What follows is a table of 12 crystals that contain nickel with their minimum optical phonon frequency, maximum zone-centre phonon frequency without LO shift, bulk modulus and Young's modulus, each value calculated with MACE-MPA-0 in MACE.

| crystal | min. optical phonon at Γ (cm⁻¹) | max. phonon at Γ, no LO shift (cm⁻¹) | bulk modulus (GPa) | Young's modulus (GPa) |
|---|---|---|---|---|
| Fe3Co2Ni (P-3m1) | 130 | 233 | 191 | 205.61 |
| Ni3Pd2Pt3 (Pmmm) | 84 | 225 | 204 | 193.37 |
| Fe2Ni3 (I4/mmm) | 110 | 249 | 185 | 214.96 |
| CoNiPt2 (Pmm2) | 91 | 216 | 231 | 220.07 |
| TiNi2O4 (spinel) | 148 | 726 | 169 | 191.75 |
| Ni3Pd (P-6m2) | 82 | 272 | 194 | 203.18 |
| CoNi2Cu3 (Pmmm) | 94 | 256 | 170 | 196.56 |
| NiCu3Au2Sn2 (Pm) | 37 | 168 | 108 | 66.76 |
| AlNi3C (Pm-3m) | 54 | 534 | 185 | 179.80 |
| Ni3Ag (Cmmm) | 65 | 266 | 160 | 176.90 |
| Ti7NiSi8 (Cm) | 63 | 414 | 139 | 166.73 |
| GaInNi2Cu2 (P-6m2) | -55 | 258 | 134 | 100.43 |

Of all the crystals in the table, TiNi2O4 has the highest minimum optical phonon frequency, at 148 cm⁻¹, while GaInNi2Cu2 has the lowest, at -55 cm⁻¹. The minimum optical phonon frequency follows the Young's modulus fairly well, in the sense that crystals whose Young's modulus is higher mostly have a higher minimum optical phonon frequency too. CoNiPt2 and TiNi2O4 go against the trend. With a Young's modulus of 220.07 GPa, CoNiPt2 lies above TiNi2O4 at 191.75 GPa, while its minimum optical phonon frequency is lower, at 91 cm⁻¹ against 148 cm⁻¹. The table lists the phonon frequencies, and any that are negative are really imaginary. That is the sign that the structure is not stable in this particular form.